The table lists the lattice parameter c and volume per atom of 8 crystals of space group Fmm2 that contain nitrogen, calculated with r2SCAN in the unnamed plane-wave code.

| crystal | c (Å) | volume per atom (Å³) |
|---|---|---|
| YScAl2In4N8 | 12.836 | 11.748 |
| Sc7AlN8 | 12.677 | 12.953 |
| Nb4C3N | 10.495 | 11.386 |
| Nb4CN3 | 10.314 | 11.001 |
| Ta2V2C3N | 10.061 | 10.235 |
| CrW3C2N2 | 9.906 | 9.798 |
| Ta2V2CN3 | 9.888 | 9.880 |
| WMo3N4 | 9.871 | 10.007 |

Of all entries, YScAl2In4N8 reaches the largest lattice parameter c (12.836 Å) and WMo3N4 the smallest (9.871 Å). Crystals with a larger volume per atom mostly have a larger lattice parameter c as well. Compare WMo3N4 with CrW3C2N2: the volume per atom is 10.007 Å³ against 9.798 Å³, while the lattice parameter c is 9.871 Å against 9.906 Å, so WMo3N4 has the smaller lattice parameter c despite the larger volume per atom. The 5 crystals that contain carbon have a mean lattice parameter c of 10.133 Å, the others one of 11.795 Å.